## Computed maximum atomic spin moment and density of states near the Fermi level across crystals of space group I4/m

Here we collect 9 crystals of space group I4/m and their maximum atomic spin moment and density of states near the Fermi level. Every value was calculated with PBEsol, using Quantum ESPRESSO. The crystal structures had been relaxed with PBE before these calculations.

```
crystal    max. spin moment of an atom (μB)  DOS within 0.2 eV of the Fermi level (states/eV per atom)
Sr2NbRuO6                              0.59                                                        0.3
ZrRuPb2O6                              1.05                                                        0.3
Sr2RuSnO6                              1.07                                                        0.4
Sr2HfRuO6                              1.08                                                        0.3
Sr2ZrRuO6                              1.08                                                        0.3
Sr2RuPbO6                              1.32                                                        0.2
VAu4                                   1.88                                                        1.0
CrAu4                                  3.54                                                        0.5
MnAu4                                  4.05                                                        0.3
```

The maximum atomic spin moment ranges from 0.59 μB for Sr2NbRuO6 up to 4.05 μB for MnAu4. Sorting by density of states near the Fermi level does not bring the maximum atomic spin moment into any recognisable order. Looking at the 6 crystals that contain oxygen, their maximum atomic spin moment averages 1.03 μB. The other crystals average 3.16 μB.